The table lists band gap, electron affinity and ionisation energy for 12 films with (010) faces that contain selenium, calculated with r2SCAN in VASP. All structures were first relaxed with PBEsol and then used as input.

```
crystal          crystal structure                     film  band gap (eV)  electron affinity (eV)  ionisation energy (eV)
Pb6SeS5(010)                  C2/m                   18.9 Å          0.288                   3.971                    4.26
Pb3TeSe2(010)               P2_1/m                    6.6 Å          0.651                   3.986                    4.64
Ge2SnTe2Se(010)                 Cm                   10.4 Å          0.535                   4.112                    4.65
PdPtSe4(010)                P2_1/c                   11.8 Å          0.254                   4.455                    4.71
GeSnTeSe(010)                  R3m                    8.4 Å          0.745                   4.013                    4.76
Pb4Te2SeS(010)                C2/m                    4.4 Å          1.623                   3.278                    4.90
Sb4Te5Se(010)                 C2/m                    4.2 Å          1.405                   3.599                    5.00
Sb4Te3Se3(010)                C2/m                    8.3 Å          1.027                   4.019                    5.05
Ga2HgSe2(010)                 C2/m                    3.7 Å          1.483                   3.752                    5.23
K3Se2Cl3O7(010)                  –   8 Å, Se at the surface          2.704                   3.325                    6.03
Mg3Se2S(010)                Cmc2_1                   10.8 Å          3.385                   3.125                    6.51
ZrHfSeO3(010)                    –  10 Å, Se at the surface          2.228                   4.538                    6.77
```

Where the ionisation energy is higher, the band gap is usually larger too. The tendency does not hold for PdPtSe4(010) compared with Pb3TeSe2(010). With ionisation energy values of 4.71 eV and 4.64 eV, their band gaps are 0.254 eV and 0.651 eV, so the band gap of PdPtSe4(010) is smaller. The ionisation energy ranges from 4.26 eV for Pb6SeS5(010) to 6.77 eV for ZrHfSeO3(010). Separating the 3 crystals that contain lead from the others gives mean ionisation energies of 4.60 eV and 5.41 eV, respectively.